## Calculated mean nearest-neighbour distance, band gap and density of crystals that contain tin

Values of mean nearest-neighbour distance, band gap and density were computed with LAK in VASP for 10 crystals that contain tin. They are listed below. Values of the mean atomic mass follow from the composition and were not obtained from the calculations.

| crystal | structure | mean atomic mass (u) | mean nearest-neighbour distance (Å) | band gap (eV) | density (g/cm³) |
|---|---|---|---|---|---|
| Si3Sn | Fmm2 | 50.74 | 2.431 | 0.6 | 3.3 |
| ZnSnN2 | Pna2_1 | 53.03 | 2.076 | 0.8 | 6.3 |
| CuAuSn2 | P3m1 | 124.48 | 2.719 | 0.0 | 9.3 |
| Si3Ge3Sn2 | P3m1 | 67.45 | 2.511 | 0.0 | 4.4 |
| SnSiO4 | P2 | 35.13 | 1.713 | 2.9 | 4.1 |
| CeSnO4 | R-3m | 53.80 | 2.234 | 1.8 | 7.2 |
| SnO2 | Pa-3 | 50.24 | 2.100 | 1.7 | 7.4 |
| Ni3Cu3Sn2 | R-3m | 75.52 | 2.602 | 0.0 | 9.0 |
| SnSiO4 | Cmmm | 35.13 | 1.838 | 3.2 | 5.8 |
| GeSnS4 | Cmmm | 53.26 | 2.430 | 0.0 | 4.0 |

A higher mean atomic mass usually goes together with a larger mean nearest-neighbour distance in this table. The trend is broken by CeSnO4 and Si3Sn. With 53.80 u, CeSnO4 has a higher mean atomic mass than Si3Sn with 50.74 u, but the mean nearest-neighbour distance of CeSnO4 (2.234 Å) is smaller than that of Si3Sn (2.431 Å). Of all crystals in the table, CuAuSn2 has the largest mean nearest-neighbour distance, at 2.719 Å. SnSiO4 (P2) has the smallest, at 1.713 Å.